How elemental crystals compare in volume per atom and density

For 9 elemental crystals, the volume per atom and density were calculated with PBE in VASP 6.6.1, and the table gathers the results.

```
crystal  structure  volume per atom (Å³)  density (g/cm³)
Pd        P6_3/mmc                  15.3            11.54
V            Ia-3d                  15.6             5.43
Ti          I4/mmm                  17.3             4.59
P               Pm                  19.6             2.63
Mg            Cmcm                  23.0             1.75
Br             fcc                  26.3             5.04
Ge          P42_12                  26.3             4.58
Si            Pmna                  26.6             1.75
K         P4_2/mcm                  74.1             0.88
```

Where the volume per atom is larger, the density is usually lower. Br and P do not fit the pattern. The volume per atom of Br, 26.3 Å³, is larger than that of P, 19.6 Å³, but its density is higher: 5.04 g/cm³ versus 2.63 g/cm³. The atoms of Br average 79.90 u, those of P only 30.97 u. Since density equals mean atomic mass divided by volume per atom, this difference in mass is enough to make Br the denser crystal despite its larger volume per atom. Of all the crystals listed, K has the largest volume per atom (74.1 Å³) and Pd the smallest volume per atom (15.3 Å³).